### Computed density and lattice parameter a for crystals of space group P4mm that contain selenium

I calculated the density and lattice parameter a of 11 crystals of space group P4mm that contain selenium with LDA, using GPAW, and collect the results in the table below. The mean atomic mass follows from the formula and does not depend on the calculations.

| crystal | mean atomic mass (u) | density (g/cm³) | a (Å) |
|---|---|---|---|
| Na2Au2TeSe | 107.75 | 8.177 | 4.29 |
| Na2Ag2TeSe | 78.05 | 5.930 | 4.28 |
| Na2Li2TeSe | 44.41 | 3.502 | 4.26 |
| Pb2SeS | 131.36 | 8.327 | 4.19 |
| Na2Cu2TeSe | 63.27 | 5.438 | 4.12 |
| NaLiAg2Se2 | 67.27 | 5.899 | 4.05 |
| NaLiAu2Se2 | 96.97 | 8.460 | 4.04 |
| NaLiCu2Se2 | 52.49 | 5.285 | 3.88 |
| Zr2Ge2SeS | 73.12 | 6.923 | 3.61 |
| Hf2Ge2SeS | 102.21 | 9.857 | 3.60 |
| Ni2TeSe | 80.99 | 7.757 | 3.56 |

At 4.29 Å, the lattice parameter a of Na2Au2TeSe is the largest in the table. The smallest lattice parameter a, 3.56 Å, belongs to Ni2TeSe. In this table I find no clear relation between the lattice parameter a and the density. With lattice parameters a of 3.61 Å and 3.60 Å, Zr2Ge2SeS and Hf2Ge2SeS are almost alike in this respect. Their densities, however, are distinctly different: 6.923 g/cm³ and 9.857 g/cm³.